**Computed distance to the site's neighbours and density of states near the Fermi level for a set of boron-doped crystals**

Calculations with r2SCAN in the unnamed plane-wave code supply the distance to the site's neighbours and density of states near the Fermi level of the 13 boron-doped crystals gathered in the following table.

| crystal | crystal structure | defect | mean distance to neighbours (Å) | DOS within 0.4 eV of the Fermi level (states/eV per atom) |
|---|---|---|---|---|
| Nb4C3 | R-3m | B-doped, cell of 28 atoms | 2.27 | 0.37 |
| Si3Ge2C | Cm | B-doped, cell of 36 atoms | 2.08 | 0.09 |
| Hf2TiNbC4 | C2/m | B-doped, cell of 32 atoms | 2.30 | 0.21 |
| Zr2Ta5C7 | R-3m | B-doped, cell of 42 atoms | 2.25 | 0.27 |
| Nb4N3 | I4/mmm | B-doped, cell of 35 atoms | 2.19 | 0.41 |
| Si2GeC | R3m | B-doped, cell of 64 atoms | 2.08 | 0.14 |
| Ti2N | I4_1/amd | B-doped, cell of 30 atoms | 2.12 | 0.48 |
| Ta4NbC4 | I4/m | B-doped, cell of 36 atoms | 2.23 | 0.34 |
| WN | WC type | B-doped, cell of 36 atoms | 2.20 | 0.47 |
| MoN | WC type | B-doped, cell of 36 atoms | 2.20 | 0.51 |
| Sn | diamond | B-doped, cell of 32 atoms | 2.35 | 0.10 |
| ZrMoN2 | P-6m2 | B-doped, cell of 36 atoms | 2.29 | 0.46 |
| Ti2InN | P6_3/mmc | B-doped, cell of 32 atoms | 2.15 | 0.50 |

B-doped Hf2TiNbC4 and B-doped ZrMoN2 have nearly the same distance to the site's neighbours (2.30 Å and 2.29 Å) but clearly different densities of states near the Fermi level (0.21 states/eV per atom and 0.46 states/eV per atom). Across these crystals, the density of states near the Fermi level does not follow the distance to the site's neighbours in any evident way.